Results for crystals of three elements: band gaps

This table gives the band gaps for 14 crystals of three elements. The values come from calculations with PBEsol+D3, done in GPAW. Before these calculations, the structures were relaxed with r2SCAN+D3(BJ). Unlike the other columns, the mean atomic mass comes from the formula alone.

| crystal | structure | band gap (eV) | mean atomic mass (u) |
|---|---|---|---|
| Bi3SbTe6 | Pm | 0.30 | 151.4 |
| AlPbTe3 | P-31m | 0.00 | 123.4 |
| In2TeSe | P-6m2 | 0.00 | 109.1 |
| Cd2I3Cl | R-3m | 2.10 | 106.8 |
| BiBrO | Pnma | 2.55 | 101.6 |
| AlGeTe3 | P-31m | 0.98 | 96.5 |
| SiPbAs2 | R3m | 0.00 | 96.3 |
| GaIn3Se4 | Pm | 0.32 | 91.3 |
| Cd3Br4Cl2 | P-1 | 2.74 | 80.9 |
| GaInS2 | C2/m | 1.05 | 62.2 |
| ZnSnO2 | P4mm | 1.45 | 54.0 |
| ZnGeCl6 | C2 | 2.40 | 43.8 |
| InB2N3 | P-6m2 | 0.00 | 29.7 |
| AlB2N3 | P-6m2 | 0.00 | 15.1 |

The band gap does not follow the mean atomic mass in any clear way in this table. Among the crystals, 3 contain chlorine. Their mean band gap is 2.41 eV, against 0.60 eV for the rest.